## The distance to the site's neighbours and change in volume per atom of point defects in crystals that contain carbon

The table brings together 18 point defects in crystals that contain carbon and their distance to the site's neighbours and change in volume per atom, every figure the result of a calculation with PET-OMAD-S, run in UPET.

| crystal | crystal structure | defect | mean distance to neighbours (Å) | change in volume (%) |
|---|---|---|---|---|
| ScTaInC | P-6m2 | 12.5% Pb | 3.18 | 0.2 |
| Zr4CN3 | Pm-3m | 12.5% Pb | 2.44 | 4.5 |
| NbC | rock salt | P-doped, cell of 54 atoms | 2.43 | 1.7 |
| WC | Immm | Ge-doped, −1.5% biaxial strain in the (110) plane, cell of 32 atoms | 2.43 | 3.2 |
| HfNbCN | R3m | 14.3% O | 2.34 | 0.3 |
| Hf6C5N | C2/m | 8.33% Zr | 2.31 | 0.3 |
| Zr2NbMoC4 | C2/m | N-doped, cell of 32 atoms | 2.31 | -0.1 |
| VWCN | R3m | 25% O | 2.26 | 1.2 |
| ZrTiCN | R3m | B-doped, cell of 28 atoms | 2.25 | 0.8 |
| Ta2WMoC4 | Amm2 | N-doped, cell of 24 atoms | 2.22 | -0.5 |
| Nb4AlC3 | P6_3/mmc | 12.5% Hf | 2.20 | 1.5 |
| Si5Ge2SnC4 | P3m1 | 12.5% P | 2.19 | -0.4 |
| Ta3AlC2 | P6_3/mmc | 16.7% W | 2.18 | -0.8 |
| Ti3Mo3C2N4 | P3m1 | 25% O | 2.17 | -0.1 |
| Si5GeC4 | I-4 | Sn-doped, cell of 40 atoms | 2.16 | 2.3 |
| LiC | Immm | 12.5% Mg, −1.5% biaxial strain in the (100) plane | 2.16 | -0.9 |
| Ti5C2N3 | C2/m | 11.1% B | 2.16 | 1.2 |
| BC2N | P222_1 | 25% S | 1.75 | 9.6 |

No crystal in the table has a distance to the site's neighbours above that of ScTaInC with 12.5% Pb, which comes to 3.18 Å, and none falls below that of BC2N with 25% S, at 1.75 Å. There is no obvious pattern linking the change in volume per atom to the distance to the site's neighbours in this set. The 3 crystals that contain tantalum have a mean distance to the site's neighbours of 2.53 Å, against 2.24 Å for the rest.